Computed elastic constant C12 and elastic constant C33 across crystals that contain lanthanum

We report the elastic constant C12 and elastic constant C33 of 9 crystals that contain lanthanum. The values were obtained from PBEsol calculations in the unnamed code. The calculations do not provide the mean atomic mass. It is obtained from the formula of each crystal.

```
crystal             mean atomic mass (u)  C12 (GPa)  C33 (GPa)
NaLaSn2O6 (P4/mmm)                    50      74.72      295.3
La2HfPbO6 (R-3)                       76     109.66      119.3
La2Ni2Sn (P4/mbm)                    103      59.03      108.5
LaAuSi (P6_3mc)                      121      75.83       96.9
LaAuPb (P6_3mc)                      181      72.05       91.3
LaAuSb2 (P4/nmm)                     145      54.38       90.5
LaMg2Zn2 (I4/mmm)                     64      70.54       76.6
LaLu (WC type)                       157      19.83       64.6
La2CuAg (P4/mmm)                     112      51.52       62.1
```

In most cases, the crystals with the higher elastic constant C12 also have the higher elastic constant C33. A departure from this pattern appears for LaAuPb and La2Ni2Sn. The elastic constant C12 is higher for LaAuPb (72.05 GPa) than for La2Ni2Sn (59.03 GPa), yet the elastic constant C33 is lower for LaAuPb (91.3 GPa) than for La2Ni2Sn (108.5 GPa). A similar elastic constant C12 does not guarantee a similar elastic constant C33. NaLaSn2O6 and LaAuSi have an elastic constant C12 of 74.72 GPa and 75.83 GPa but an elastic constant C33 of 295.3 GPa and 96.9 GPa.